Computed elastic constant C33, elastic constant C13 and effective electron mass for a set of crystals of space group P4/mmm

This table reports calculated elastic constant C33, elastic constant C13 and effective electron mass for 8 crystals of space group P4/mmm. All values come from PBE calculations performed in the unnamed code.

| crystal | C33 (GPa) | C13 (GPa) | electron mass (mₑ) |
|---|---|---|---|
| LiGe2BiO6 | 258.12 | 130.43 | 0.2 |
| LaZr2CuO6 | 293.29 | 112.80 | 0.4 |
| CaHfAl2O6 | 357.08 | 109.75 | 0.6 |
| GaPb2SbO6 | 213.78 | 92.65 | 0.2 |
| ScPb2SbO6 | 255.46 | 86.41 | 0.3 |
| CaHf2PbO6 | 326.02 | 78.05 | 0.6 |
| Ba2SrZr3O9 | 297.09 | 76.89 | 0.5 |
| SrCaSn2O6 | 284.85 | 76.04 | 0.2 |

In the majority of cases, the crystals of higher elastic constant C33 are also those of larger effective electron mass. One departure from the trend concerns SrCaSn2O6 and ScPb2SbO6. With 284.85 GPa against 255.46 GPa, SrCaSn2O6 has the higher elastic constant C33, but its effective electron mass (0.2 mₑ) is smaller than that of ScPb2SbO6 (0.3 mₑ).